We report here the distance to the site's neighbours, substitution energy and change in volume per atom of 9 tin-doped crystals. Each value comes from a PBE calculation run in the unnamed code.

| crystal | crystal structure | defect | mean distance to neighbours (Å) | substitution energy (eV) | change in volume (%) |
|---|---|---|---|---|---|
| In3Ni2 | P-3m1 | Sn-doped, cell of 30 atoms | 2.6274 | -0.05 | -0.02 |
| Cs3Sb2Br9 | P-3m1 | Sn-doped, cell of 28 atoms | 2.8224 | 0.01 | -0.74 |
| Tl | hcp | Sn-doped, −1% biaxial strain in the (0001) plane, cell of 36 atoms | 3.5019 | 0.08 | -0.26 |
| InSb | Cmcm | Sn-doped, cell of 24 atoms | 3.1433 | 0.11 | -0.34 |
| Ga7Sb6As | R3m | Sn-doped, cell of 42 atoms | 2.6479 | 0.67 | 0.02 |
| Sc4In3N7 | C2/m | Sn-doped, cell of 28 atoms | 2.2564 | 0.79 | -0.19 |
| La4BiSb3 | Pm-3m | Sn-doped, cell of 32 atoms | 3.2773 | 1.09 | -0.31 |
| GaInO3 | C2/m | Sn-doped, cell of 30 atoms | 2.0123 | 1.83 | 3.21 |
| Hf2TiVN4 | P2/m | Sn-doped, cell of 32 atoms | 2.2144 | 5.25 | 2.52 |

The distance to the site's neighbours and the change in volume per atom tend to move in opposite directions: a larger distance to the site's neighbours usually comes with a smaller change in volume per atom. An exception is found in Sn-doped Tl and Sn-doped Cs3Sb2Br9. The distance to the site's neighbours is 3.5019 Å for Sn-doped Tl and 2.8224 Å for Sn-doped Cs3Sb2Br9, so Sn-doped Tl has the larger distance to the site's neighbours, while its change in volume per atom, -0.26 %, is larger than that of Sn-doped Cs3Sb2Br9, -0.74 %. Defect energies here refer to neutral defects and to exchange of atoms with the pure elements.